The table below gives calculated minimum direct gaps for 12 crystals of space group C2/m that contain oxygen, obtained with RPBE as implemented in Quantum ESPRESSO. Before these calculations, all geometries had been optimised using PBE. Mean atomic masses are included for reference and are derived from the formulae, not from the calculations.

\begin{tabular}{lrr}
\hline
crystal & minimum direct gap (eV) & mean atomic mass (u) \\
\hline
Ba4TaGaO8 & 3.39 & 66 \\
Li5NbO5 & 3.26 & 19 \\
Li5TaO5 & 3.95 & 27 \\
ZnSiO3 & 2.88 & 28 \\
Si3SnO8 & 3.18 & 28 \\
Ga2O3 & 2.22 & 37 \\
TiSi3O8 & 1.80 & 22 \\
LuGaO3 & 3.13 & 59 \\
Li5SbO5 & 3.36 & 21 \\
ZrSi3O8 & 3.11 & 25 \\
HfSi3O8 & 3.62 & 33 \\
GaInO3 & 1.65 & 47 \\
\hline
\end{tabular}

At 3.95 eV, the minimum direct gap of Li5TaO5 is the largest in the table, whereas that of GaInO3, at 1.65 eV, is the smallest. No consistent link between mean atomic mass and minimum direct gap is apparent in these data. For TiSi3O8 1.80 eV, ZrSi3O8 3.11 eV, HfSi3O8 3.62 eV, the minimum direct gap increases without interruption as the changing element moves down its group. Averaged over the 3 entries that contain lithium, the minimum direct gap is 3.52 eV, compared with 2.78 eV for the rest.